# Values of maximum shift of a host atom, defect formation energy and outward shift of the neighbours in point defects in crystals that contain zirconium

Calculated maximum shift of a host atom, defect formation energy and outward shift of the neighbours (method PET-OMat-S, code UPET 0.3.1) are tabulated for 11 point defects in crystals that contain zirconium.

| crystal | crystal structure | defect | max. shift of a host atom (Å) | defect formation energy (eV) | mean outward shift of neighbours (Å) |
|---|---|---|---|---|---|
| ZrZnNi4 | F-43m | Ni vacancy, cell of 23 atoms | 0.08 | 1.55 | −0.06 |
| Zr2Ag | I4/mmm | Zr vacancy, cell of 26 atoms | 0.12 | 2.46 | −0.03 |
| ZrTiH2 | Pmmm | Ti vacancy, cell of 31 atoms | 0.15 | 2.05 | −0.02 |
| LiMg14Zr | Amm2 | Mg vacancy (site 2 of 7), cell of 31 atoms | 0.03 | 0.94 | −0.01 |
| Ba3ZrSn2O9 | P4/mmm | Zr-on-Sn antisite, cell of 30 atoms | 0.03 | −5.74 | 0.01 |
| Zr3Au | Pm-3n | Au vacancy, cell of 31 atoms | 0.02 | 2.24 | 0.02 |
| ZrNCl | – | N vacancy, sheet, cell of 23 atoms | 0.11 | 3.15 | 0.03 |
| Zr3Si3N8 | R3 | Zr vacancy, cell of 27 atoms | 0.28 | 10.57 | 0.05 |
| Zr3TaC4 | R-3m | Zr vacancy (site 2 of 2), cell of 31 atoms | 0.09 | 8.38 | 0.08 |
| ZrN | Cmcm | Zr vacancy, +2.25% biaxial strain in the (10-10) plane, cell of 31 atoms | 0.13 | 4.12 | 0.12 |
| ZrHfTaSe6 | – | Se vacancy (next to 2 Hf and 1 Ta), sheet, cell of 26 atoms | 0.34 | 2.78 | 0.30 |

- In the table, the Zr-on-Sn antisite in Ba3ZrSn2O9 has the lowest defect formation energy, −5.74 eV, and the Zr vacancy in Zr3Si3N8 the highest, 10.57 eV.
- Across the table, defect formation energy and outward shift of the neighbours largely rise together.
- Compare the Zr vacancy in Zr2Ag and the Zr-on-Sn antisite in Ba3ZrSn2O9: defect formation energy 2.46 eV and −5.74 eV, outward shift of the neighbours −0.03 Å and 0.01 Å. Despite the higher defect formation energy, the Zr vacancy in Zr2Ag has the smaller outward shift of the neighbours.
- The mean defect formation energy is 5.95 eV for the 3 crystals that contain nitrogen and 1.83 eV for all others.

Defect energies are for neutral defects, with atoms exchanged against the pure elements.